### Crystals of space group Amm2 that contain antimony: formation energy and band gap

Below are the calculated formation energy and band gap of 10 crystals of space group Amm2 that contain antimony. All values were obtained with PBE in the unnamed code.

| crystal | formation energy (eV/atom) | band gap (eV) |
|---|---|---|
| Ba2VSbO6 | −2.404 | 2.84 |
| VPb2SbO6 | −1.602 | 1.48 |
| VSn2SbO6 | −1.563 | 1.29 |
| VGe2SbO6 | −1.455 | 1.58 |
| NbSb2AsO10 | −1.423 | 1.27 |
| YbBiSb | −0.570 | 0.00 |
| BaSrPt2Sb6 | −0.533 | 0.00 |
| Al3In3Sb2AsP3 | −0.280 | 0.00 |
| Ga3InSb4 | −0.137 | 0.00 |
| Al2Sb2AsP3 | −0.005 | 0.00 |

- Crystals with a higher formation energy tend to have a smaller band gap.
- The tendency does not hold for VGe2SbO6 and VPb2SbO6. The formation energy of VGe2SbO6 is higher, −1.455 eV/atom against −1.602 eV/atom, but its band gap, 1.58 eV, is larger than that of VPb2SbO6, 1.48 eV.
- In the series VGe2SbO6 1.58 eV, VSn2SbO6 1.29 eV, VPb2SbO6 1.48 eV, one element is replaced by the next one down its group, but the band gap neither rises nor falls throughout.